# Table of change in volume per atom and maximum gap near the Fermi level for point defects in crystals that contain cadmium

The following 10 point defects in crystals that contain cadmium are shown with change in volume per atom and maximum gap near the Fermi level. The calculations used PBEsol and were run in VASP 6.6.1.

```
crystal,crystal structure,defect,change in volume (%),max. gap near the Fermi level (eV)
Li2ZnCdF6,R3,"Na-doped, cell of 40 atoms",2.9,3.743
Mg2Zn3CdO6,Cm,16.7% Ga,0.7,0.891
ZnCd3SeS3,Pm,"Ag-doped, cell of 32 atoms",0.8,0.891
Zn3Cd3SeS5,P3m1,"P-doped, cell of 36 atoms",-0.1,0.890
Zn2CdHgS4,R3m,"Se-doped, cell of 32 atoms",0.9,0.507
Cd2SeS,P-4m2,"N-doped, cell of 24 atoms",-4.8,0.466
Cd3Te2Se,I-4m2,11.1% Cl,0.7,0.449
MgCd3O4,Amm2,"La-doped, cell of 32 atoms",3.5,0.408
ZnCd3Se2S2,Pmm2,25% As,1.2,0.365
CdSnO3,C2/m,5.56% N,0.7,0.285
```

The change in volume per atom ranges from -4.8 % for N-doped Cd2SeS to 3.5 % for La-doped MgCd3O4. No clear link between change in volume per atom and maximum gap near the Fermi level appears in these data. Of these crystals, 5 contain selenium. Their mean change in volume per atom is -0.4 %, against 1.7 % for the others.